**Calculated minimum optical phonon frequency, maximum zone-centre phonon frequency without LO shift, density and formation energy of crystals that contain nitrogen**

Calculations were carried out with UPET at the PET-OMat-S level for 14 crystals that contain nitrogen. The minimum optical phonon frequency, maximum zone-centre phonon frequency without LO shift, density and formation energy obtained are listed below.

| crystal | min. optical phonon at Γ (cm⁻¹) | max. phonon at Γ, no LO shift (cm⁻¹) | density (g/cm³) | formation energy (eV/atom) |
|---|---|---|---|---|
| ScTiN2 (P4/mmm) | 271 | 581.0 | 4.76 | −1.8562 |
| Y2Sc5GaN8 (P4/mmm) | −149 | 623.9 | 4.96 | −1.6016 |
| ZrHf2CN2 (P3m1) | 93 | 598.1 | 11.11 | −1.5767 |
| ZrTi2WN4 (P2/m) | −118 | 555.6 | 8.55 | −1.3121 |
| Y2ScInN4 (P4mm) | −30 | 590.1 | 6.01 | −1.2770 |
| Y2ScAsN4 (Pmm2) | −345 | 522.1 | 4.70 | −1.0370 |
| ZrTiW2N4 (Pmm2) | −157 | 620.2 | 11.09 | −0.8447 |
| Sr2NbGaN4 (P4mm) | −53 | 788.5 | 5.27 | −0.7899 |
| ScZr3N (Cmcm) | 89 | 542.2 | 5.72 | −0.7327 |
| Nb3MoCN3 (Pmm2) | −138 | 648.5 | 8.14 | −0.6750 |
| Al2GaP2N (Cm) | 125 | 615.1 | 3.27 | −0.6141 |
| VWCN (P2/m) | 152 | 795.1 | 11.28 | −0.4195 |
| MoBiN3 (P4mm) | 43 | 915.2 | 7.84 | 0.1038 |
| B3SbAsN (P3m1) | −168 | 943.1 | 5.22 | 0.4974 |

The extremes of the minimum optical phonon frequency are given by ScTiN2 with 271 cm⁻¹ at the upper end and by Y2ScAsN4 with −345 cm⁻¹ at the lower end. No systematic dependence of the density on the minimum optical phonon frequency can be discerned from these data. For the 3 entries that contain yttrium, the minimum optical phonon frequency averages −175 cm⁻¹. The remaining entries average 13 cm⁻¹.

For the tabulated phonon frequencies, a negative sign marks an imaginary value. A structure that shows one or more such values is not stable in its present form.